## Young's modulus and minimum direct gap of crystals that contain oxygen

In this table, 7 crystals that contain oxygen appear with their Young's modulus and minimum direct gap. None of the numbers were measured. All were calculated with vdW-DF in SIESTA.

| crystal | structure | Young's modulus (GPa) | minimum direct gap (eV) |
|---|---|---|---|
| ZnO | zinc blende | 131.8 | 1.0 |
| ZnO | rock salt | 203.0 | 2.0 |
| HfPbO3 | cubic perovskite | 214.3 | 2.6 |
| PbZrO3 | cubic perovskite | 194.5 | 2.6 |
| ZnO | P4_2/mnm | 108.5 | 1.1 |
| Li2TaNbO6 | R-3 | 229.8 | 2.8 |
| PbTiO3 | cubic perovskite | 227.2 | 1.8 |

Of all entries, Li2TaNbO6 has the highest Young's modulus (229.8 GPa) and ZnO (P4_2/mnm) the lowest (108.5 GPa). Sorting by Young's modulus brings out a trend: the minimum direct gap is mostly larger where the Young's modulus is higher, even if not in every case. One exception is PbTiO3: its Young's modulus is higher than that of PbZrO3 (227.2 GPa against 194.5 GPa), yet its minimum direct gap is smaller, at 1.8 eV against 2.6 eV.